## Calculated density, lattice parameter a and band gap of crystals of space group I-4m2 that contain gallium

For 9 crystals of space group I-4m2 that contain gallium, the density, lattice parameter a and band gap were calculated with AM05 using VASP 6.6.1, and the results are given below. Unlike the other columns, the mean atomic mass follows directly from each formula.

```
crystal	density (g/cm³)	a (Å)	mean atomic mass (u)	band gap (eV)
AlGa4Sb5	5.25	4.35	91	0.2
AlGa2Sb3	5.07	4.35	89	0.4
BaMgGa3	5.33	4.50	74	0.0
AlGa2As3	4.73	4.02	65	0.9
Ga3AsN2	5.94	3.46	52	0.0
Ga2CuPS2	4.34	3.77	50	0.5
AlGa4P5	3.78	3.86	46	1.5
AlGa4N5	5.59	3.16	38	2.2
GaB2PN2	4.37	2.97	25	0.8
```

Where the lattice parameter a is larger, the mean atomic mass is mostly higher too. Compare AlGa4P5 and Ga3AsN2: the lattice parameter a is 3.86 Å for AlGa4P5 and 3.46 Å for Ga3AsN2, while the mean atomic mass is 46 u and 52 u. So the crystal with the larger lattice parameter a here has the lower mean atomic mass. With AM05, calculated band gaps usually fall below measured values.